This file covers 9 crystals that contain copper. Their band gaps are results of calculations with PBEsol+D3(BJ) in GPAW, not measured values. Before the present calculations, each structure was relaxed with HSE06. Unlike the other columns, the mean atomic mass is obtained from the formula alone.

```
crystal             band gap (eV)  mean atomic mass (u)
ZnCuAgSiSe4 (I-4)            0.27                    73
CaCu2O2 (I4_1/amd)           1.46                    40
Zn2Cu4SiGeS8 (C2)            0.92                    46
GaCuS2 (I-42d)               0.80                    49
CuAgHgSiSe4 (I-4)            0.00                    89
Cu2SiSeS2 (Imm2)             0.31                    50
BaLiCuO2 (Imma)              2.02                    48
Cu2ZnSnS4 (I-4)              0.20                    55
Cu4SiGeS6 (P1)               0.61                    46
```

The band gap ranges from 0.00 eV for CuAgHgSiSe4 to 2.02 eV for BaLiCuO2. Across the table, the band gap mostly falls as the mean atomic mass rises, though not in every case.

The tendency does not hold for BaLiCuO2 and Zn2Cu4SiGeS8. Although the mean atomic mass of BaLiCuO2 is higher (48 u compared with 46 u), its band gap, 2.02 eV, is larger than that of Zn2Cu4SiGeS8, 0.92 eV. Of the crystals listed, 3 contain selenium. Their mean band gap is 0.19 eV, against 1.00 eV for the remainder. Band gaps calculated with PBEsol+D3(BJ) are usually smaller than measured ones.